Using PBEsol in VASP, the density of states near the Fermi level and volume per atom were calculated for 10 crystals of space group R-3m that contain carbon, and the results are tabulated below.

| crystal | DOS within 0.2 eV of the Fermi level (states/eV per atom) | volume per atom (Å³) |
|---|---|---|
| TaCr4C5 | 0.820 | 8.757 |
| Ti4WC5 | 0.245 | 9.963 |
| Hf2V2WC5 | 0.322 | 10.364 |
| HfTiCN | 0.312 | 10.742 |
| Nb2CO | 0.299 | 11.213 |
| Hf4WC5 | 0.201 | 11.741 |
| Zr2Hf2WC5 | 0.229 | 11.943 |
| Zr4WC5 | 0.238 | 12.146 |
| Si4C | 0.168 | 15.741 |
| In4C3 | 0.051 | 16.724 |

On the whole, the volume per atom falls as the density of states near the Fermi level rises. Compare HfTiCN with Ti4WC5: the density of states near the Fermi level is 0.312 states/eV per atom against 0.245 states/eV per atom, so higher for HfTiCN, while the volume per atom of HfTiCN is larger, 10.742 Å³ against 9.963 Å³.

The density of states near the Fermi level of TaCr4C5 is the highest in the table, at 0.820 states/eV per atom, and that of In4C3 the lowest, at 0.051 states/eV per atom. Down one group of the periodic table, the density of states near the Fermi level decreases step by step: Ti4WC5 0.245 states/eV per atom, Zr4WC5 0.238 states/eV per atom, Hf4WC5 0.201 states/eV per atom.